Listed below are the lattice parameter a and formation energy of 18 crystals of space group Imma that contain fluorine, as calculated with PBE+U in VASP.

| crystal | a (Å) | formation energy (eV/atom) |
|---|---|---|
| GaTl2CoF7 | 7.763 | −2.476 |
| CsCdNiF6 | 7.713 | −2.422 |
| Li2VMnF7 | 7.653 | −3.060 |
| K2VNiF7 | 7.640 | −2.984 |
| K2MgVF7 | 7.610 | −3.396 |
| ScFeAg2F7 | 7.574 | −2.705 |
| CsNaCrF6 | 7.522 | −2.880 |
| RbInFeF6 | 7.481 | −2.835 |
| RbMnGaF6 | 7.474 | −3.027 |
| CsCrFeF6 | 7.436 | −2.976 |
| CsCoPtF6 | 7.374 | −2.191 |
| Li2VNiF7 | 7.355 | −2.910 |
| Na2VNiF7 | 7.337 | −2.942 |
| RbGaCoF6 | 7.321 | −2.826 |
| Na2CrNiF7 | 7.285 | −2.886 |
| Na2MgNiF7 | 7.212 | −2.878 |
| KMnNiF6 | 7.172 | −2.722 |
| KFeNiF5 | 6.323 | −2.504 |

The lattice parameter a is largest for GaTl2CoF7 (7.763 Å) and smallest for KFeNiF5 (6.323 Å). No clear relation between formation energy and lattice parameter a is apparent in this table. Along the series Li2VNiF7 7.355 Å, Na2VNiF7 7.337 Å, K2VNiF7 7.640 Å, in which one element is replaced by the next member of its group, the lattice parameter a does not change monotonically.

The synthesizability of these crystals is not addressed by calculations of this kind, and some are known only on paper.